The values in the table were not taken from experiment but calculated with AM05 in VASP 6.6.1: they gave the maximum zone-centre phonon frequency without LO shift, Young's modulus and minimum optical phonon frequency of 6 crystals that contain strontium.

```
crystal           structure  max. phonon at Γ, no LO shift (cm⁻¹)  Young's modulus (GPa)  min. optical phonon at Γ (cm⁻¹)
Sr2TiPbO6            P4/mmm                                   785                 206.09                          -260.07
Sr2SiO4              I4/mmm                                   606                 205.65                           144.03
SrMgO2               P4/mmm                                   476                 177.95                          -235.32
SrPbO3     cubic perovskite                                   640                 161.82                          -120.79
SrMgS2               P4/mmm                                   300                  94.03                           -93.56
SrMgTe2              P4/mmm                                   164                  57.40                           -52.88
```

When the crystals were compared by maximum zone-centre phonon frequency without LO shift and by Young's modulus, a higher maximum zone-centre phonon frequency without LO shift was mostly matched by a higher Young's modulus. Comparing SrPbO3 with Sr2SiO4 gave a counterexample. The maximum zone-centre phonon frequency without LO shift of SrPbO3, 640 cm⁻¹, was higher than that of Sr2SiO4, 606 cm⁻¹, whereas its Young's modulus, 161.82 GPa, was lower than the 205.65 GPa found for Sr2SiO4. Taking only the 3 crystals that contain magnesium, we obtained a mean Young's modulus of 109.79 GPa, compared with 191.19 GPa for all others. The highest Young's modulus in the table belonged to Sr2TiPbO6, at 206.09 GPa, while SrMgTe2 had the lowest Young's modulus, at 57.40 GPa.

Some phonon frequencies in the table were given with a minus sign. By convention this marked them as imaginary, and an imaginary frequency showed that the structure was not stable in this form.